## Summary of electron affinity, minimum direct gap and ionisation energy in sheets that contain selenium

Using GPAW with MS2, we computed electron affinity, minimum direct gap and ionisation energy for 15 sheets that contain selenium. The values follow. Relaxation of the structures was done earlier with PBE+D3(BJ).

```
crystal                form  electron affinity (eV)  minimum direct gap (eV)  ionisation energy (eV)
GeSnSe4        single layer                    5.51                    0.519                     5.9
HfSeS              4 layers                    5.34                    0.753                     6.0
ZrSe2              4 layers                    5.32                    1.297                     5.8
HfSe2              4 layers                    5.18                    1.549                     5.7
GaInSeS            4 layers                    4.62                    1.204                     5.8
PtSe2              2 layers                    4.61                    0.938                     5.0
InSe               3 layers                    4.55                    1.144                     5.7
ScBi2SbTe4Se2      2 layers                    4.51                    1.061                     5.3
Bi2Te2Se       single layer                    4.48                    1.305                     5.5
MoSe2              4 layers                    4.19                    1.474                     5.2
Al2SeS         single layer                    3.95                    3.070                     6.4
Ga2TeSe            2 layers                    3.80                    1.446                     5.2
Ga3Te2Se           2 layers                    3.69                    1.576                     5.2
WSeS               4 layers                    3.65                    1.785                     4.6
GaSe           single layer                    3.61                    2.568                     6.1
```

Crystals whose electron affinity is larger tend to have a smaller minimum direct gap. One case against the tendency is HfSe2 versus ScBi2SbTe4Se2: electron affinity 5.18 eV against 4.51 eV, but minimum direct gap 1.549 eV against 1.061 eV, so the minimum direct gap of HfSe2 is larger. Likewise, ZrSe2 has a larger electron affinity than PtSe2 (5.32 eV versus 4.61 eV) but a larger minimum direct gap (1.297 eV versus 0.938 eV).